Here are 15 crystals of three elements, and for each one we've got the shear modulus, formation energy and Debye temperature, computed with SevenNet-l3i5 using SevenNet 0.13.0.

```json
[
  {"crystal": "TaNbC2", "structure": "Pmma", "shear modulus (GPa)": 148, "formation energy (eV/atom)": -0.490, "elastic Debye temperature (K)": 544.9},
  {"crystal": "Hf3TiN4", "structure": "Pm-3m", "shear modulus (GPa)": 125, "formation energy (eV/atom)": -1.772, "elastic Debye temperature (K)": 483.2},
  {"crystal": "Mo2SiC", "structure": "P-6m2", "shear modulus (GPa)": 82, "formation energy (eV/atom)": -0.187, "elastic Debye temperature (K)": 471.0},
  {"crystal": "HfMoC", "structure": "P3m1", "shear modulus (GPa)": 81, "formation energy (eV/atom)": -0.450, "elastic Debye temperature (K)": 372.9},
  {"crystal": "FeTeS", "structure": "Pmn2_1", "shear modulus (GPa)": 50, "formation energy (eV/atom)": -0.289, "elastic Debye temperature (K)": 347.0},
  {"crystal": "AlCu2Rh", "structure": "P4/mmm", "shear modulus (GPa)": 46, "formation energy (eV/atom)": -0.422, "elastic Debye temperature (K)": 337.5},
  {"crystal": "TaNb4Mo5", "structure": "P4/mmm", "shear modulus (GPa)": 44, "formation energy (eV/atom)": -0.162, "elastic Debye temperature (K)": 274.5},
  {"crystal": "Nb6InSn", "structure": "Pm-3", "shear modulus (GPa)": 42, "formation energy (eV/atom)": -0.086, "elastic Debye temperature (K)": 279.1},
  {"crystal": "Al2PbC2", "structure": "P-3m1", "shear modulus (GPa)": 40, "formation energy (eV/atom)": 0.366, "elastic Debye temperature (K)": 341.1},
  {"crystal": "Hf3NbO8", "structure": "Amm2", "shear modulus (GPa)": 39, "formation energy (eV/atom)": -3.174, "elastic Debye temperature (K)": 306.2},
  {"crystal": "Ga5AsP4", "structure": "Cm", "shear modulus (GPa)": 37, "formation energy (eV/atom)": -0.404, "elastic Debye temperature (K)": 352.8},
  {"crystal": "ThPdSn", "structure": "half-Heusler", "shear modulus (GPa)": 26, "formation energy (eV/atom)": -0.872, "elastic Debye temperature (K)": 185.8},
  {"crystal": "HgGeO3", "structure": "R32", "shear modulus (GPa)": 24, "formation energy (eV/atom)": -0.915, "elastic Debye temperature (K)": 245.7},
  {"crystal": "InTlAs2", "structure": "P-4m2", "shear modulus (GPa)": 16, "formation energy (eV/atom)": -0.052, "elastic Debye temperature (K)": 170.1},
  {"crystal": "Hg6Sb3As", "structure": "R-3m", "shear modulus (GPa)": 4, "formation energy (eV/atom)": 0.174, "elastic Debye temperature (K)": 69.1}
]
```

- Roughly speaking, crystals with a higher Debye temperature tend to have a higher shear modulus too.
- One exception is Ga5AsP4 against TaNb4Mo5: Ga5AsP4 has the higher Debye temperature (352.8 K versus 274.5 K), but its shear modulus is lower, 37 GPa versus 44 GPa.
- The highest shear modulus in the table belongs to TaNbC2, at 148 GPa, and the lowest to Hg6Sb3As, at 4 GPa.